Crystals of space group R32, calculated minimum optical phonon frequency, refractive index and formation energy

The table below lists minimum optical phonon frequency, refractive index and formation energy for 10 crystals of space group R32, calculated with PBE in VASP.

<table>
<tr><th>crystal</th><th>min. optical phonon at Γ (cm⁻¹)</th><th>long-wavelength refractive index</th><th>formation energy (eV/atom)</th></tr>
<tr><td>Al5BN6</td><td>-277</td><td>2.2</td><td>-1.1424</td></tr>
<tr><td>LaScAl2O6</td><td>-201</td><td>2.2</td><td>-3.1988</td></tr>
<tr><td>CaZrAl2O6</td><td>-199</td><td>2.1</td><td>-3.0617</td></tr>
<tr><td>GeO2</td><td>-72</td><td>1.6</td><td>-1.5846</td></tr>
<tr><td>LuYAl2O6</td><td>-64</td><td>2.0</td><td>-3.3099</td></tr>
<tr><td>NaBe2BO3F2</td><td>-61</td><td>1.5</td><td>-2.7794</td></tr>
<tr><td>SnPbO3</td><td>49</td><td>2.5</td><td>-1.3179</td></tr>
<tr><td>CsBe2BO3F2</td><td>66</td><td>1.5</td><td>-2.8486</td></tr>
<tr><td>ZnSiO3</td><td>76</td><td>2.0</td><td>-2.0185</td></tr>
<tr><td>AlInO3</td><td>143</td><td>2.0</td><td>-2.1986</td></tr>
</table>

Al5BN6 has the highest formation energy, -1.1424 eV/atom, and LuYAl2O6 the lowest, -3.3099 eV/atom. Formation energy does not follow refractive index in any clear way across this table.

The table lists imaginary phonon frequencies as negative values. Any such value indicates that the structure, as given, is not stable.